Using UPET 0.3.1 at the PET-OMat-S level, I obtained the maximum zone-centre phonon frequency without LO shift and minimum optical phonon frequency for 15 crystals of space group P-3m1, as tabulated below.

| crystal | max. phonon at Γ, no LO shift (cm⁻¹) | min. optical phonon at Γ (cm⁻¹) |
|---|---|---|
| NaLiMg2Pd2H6 | 1874 | -554.2 |
| Y2GaH9 | 1816 | -291.1 |
| CsMo2BiO8 | 881 | 31.2 |
| LuGa2InO6 | 660 | 76.3 |
| Ba2MnCrO6 | 640 | -30.7 |
| Ga2O3 | 516 | -112.0 |
| Na2PtGeO4 | 490 | -97.7 |
| CaCdO2 | 432 | 84.6 |
| Gd2SeO2 | 416 | 97.6 |
| Ni2IrSi6 | 372 | 65.0 |
| Fe2Ni3 | 292 | -37.6 |
| AlIn2As3 | 250 | -36.6 |
| Au2Ge2S5 | 240 | -113.7 |
| Ti2Nb | 224 | -88.8 |
| KAgCl2 | 168 | 47.8 |

I find the highest minimum optical phonon frequency for Gd2SeO2 and the lowest for NaLiMg2Pd2H6, at 97.6 cm⁻¹ and -554.2 cm⁻¹ respectively. Within this table, the maximum zone-centre phonon frequency without LO shift and the minimum optical phonon frequency appear to be unrelated. Following common practice, I give imaginary phonon frequencies in the table as negative values, and each of them marks the structure as unstable in this form.